# The substitution energy and gap between filled and empty levels of rubidium-doped crystals

In this table you will find 16 rubidium-doped crystals. I computed their substitution energy and gap between filled and empty levels with r2SCAN, running VASP.

```
crystal    crystal structure                      defect  substitution energy (eV)  gap between filled and empty levels (eV)
KCuH3                 I4/mcm  Rb-doped, cell of 40 atoms                       0.2                                       0.0
KH                 rock salt  Rb-doped, cell of 32 atoms                       0.1                                       3.8
K4HgP2                  R-3m  Rb-doped, cell of 28 atoms                       0.1                                       1.3
K4ZnAsP                  R3m  Rb-doped, cell of 28 atoms                       0.1                                       1.2
Sr3V2O8                 R-3m  Rb-doped, cell of 52 atoms                       5.7                                       0.0
KBe2BO3F2                R32  Rb-doped, cell of 36 atoms                       0.0                                       6.9
CsCd4As3              P4/mmm  Rb-doped, cell of 32 atoms                       0.2                                       0.6
BaSi2                 P4_332  Rb-doped, cell of 24 atoms                       1.5                                       0.0
Ba2MgAs2              Cmc2_1  Rb-doped, cell of 30 atoms                       2.5                                       0.0
K2ZrO3                  Pnma  Rb-doped, cell of 24 atoms                       0.1                                       4.3
KBrO3                    R3m  Rb-doped, cell of 35 atoms                       0.0                                       4.1
K2Na3Br5              I4/mmm  Rb-doped, cell of 50 atoms                       0.2                                       4.8
KNbO3                   P4mm  Rb-doped, cell of 40 atoms                       0.4                                       2.0
CsCl               rock salt  Rb-doped, cell of 32 atoms                       0.1                                       5.5
KHF2                  I4/mcm  Rb-doped, cell of 32 atoms                       0.1                                       8.0
BaAgBi              P6_3/mmc  Rb-doped, cell of 24 atoms                       1.7                                       0.0
```

The mean gap between filled and empty levels is 0.0 eV for the 3 crystals that contain barium and 3.3 eV for all others. As a rough rule, the higher the substitution energy, the smaller the gap between filled and empty levels, with some exceptions. Compare Rb-doped K2Na3Br5 and Rb-doped K4HgP2. The substitution energy is 0.2 eV for Rb-doped K2Na3Br5 and 0.1 eV for Rb-doped K4HgP2, the gap between filled and empty levels 4.8 eV and 1.3 eV. Here the crystal with the higher substitution energy has the larger gap between filled and empty levels, contrary to the trend. I treat all defects as neutral, with energies referred to atoms exchanged with the pure elements.